Table of crystals that contain yttrium with their elastic constant C44 and minimum optical phonon frequency

The table below lists the elastic constant C44 and minimum optical phonon frequency of 11 crystals that contain yttrium, all calculated with PET-OMat-S in UPET 0.3.1.

| crystal | structure | C44 (GPa) | min. optical phonon at Γ (cm⁻¹) |
|---|---|---|---|
| YAlN2 | R3m | 23.20 | 149.23 |
| Y4TaN5 | I4 | 112.38 | 139.45 |
| LiYS2 | I-42d | 12.62 | 85.51 |
| YScGaN3 | P3m1 | 60.99 | 76.55 |
| Y4InN5 | R-3m | 86.54 | 75.36 |
| YSc2Ga2N5 | R-3m | 63.19 | 69.19 |
| Y4InAgHg2 | R-3m | 19.80 | 44.93 |
| YScIr4 | F-43m | 107.04 | 30.17 |
| LaYRh6Sn4 | P6/mmm | 59.14 | −66.94 |
| YMnS3 | cubic perovskite | 19.16 | −167.12 |
| YAl7N8 | P4/mmm | 212.71 | −246.77 |

In this set, knowing the elastic constant C44 doesn't tell you much about the minimum optical phonon frequency. Of all the crystals listed, YAlN2 has the highest minimum optical phonon frequency and YAl7N8 the lowest minimum optical phonon frequency: 149.23 cm⁻¹ and −246.77 cm⁻¹, respectively. In the table, a frequency with a minus sign is an imaginary frequency. Where one shows up, the structure is not stable in the form it was computed in.